**Calculated minimum direct gaps of crystals of space group R-3**

For 9 crystals of space group R-3, the table gives the minimum direct gaps as calculated with rSCAN in GPAW. All structures used here had previously been relaxed with r2SCAN. The mean atomic mass is not a result of the calculations but follows from the formula.

```
crystal    mean atomic mass (u)  minimum direct gap (eV)
Li2MoGeO6                 27.85                     2.78
TiZnF6                    28.40                     4.56
Mg3WO6                    35.27                     3.78
Ca3WO6                    40.01                     3.76
TiZnCl6                   40.74                     2.22
Sr3WO6                    54.27                     3.64
Ba3WO6                    69.18                     3.39
TiZnBr6                   74.08                     1.52
Te                       127.60                     0.92
```

- On the whole, the mean atomic mass falls as the minimum direct gap rises, though not in every case.
- An exception is Ca3WO6: its minimum direct gap is larger than that of Li2MoGeO6 (3.76 eV against 2.78 eV), yet its mean atomic mass is higher (40.01 u against 27.85 u).
- The minimum direct gap decreases at each step of the series Mg3WO6 3.78 eV, Ca3WO6 3.76 eV, Sr3WO6 3.64 eV, Ba3WO6 3.39 eV, where a single element moves down its group.
- For the 4 crystals that contain tungsten, the minimum direct gap averages 3.64 eV. The remaining crystals average 2.40 eV.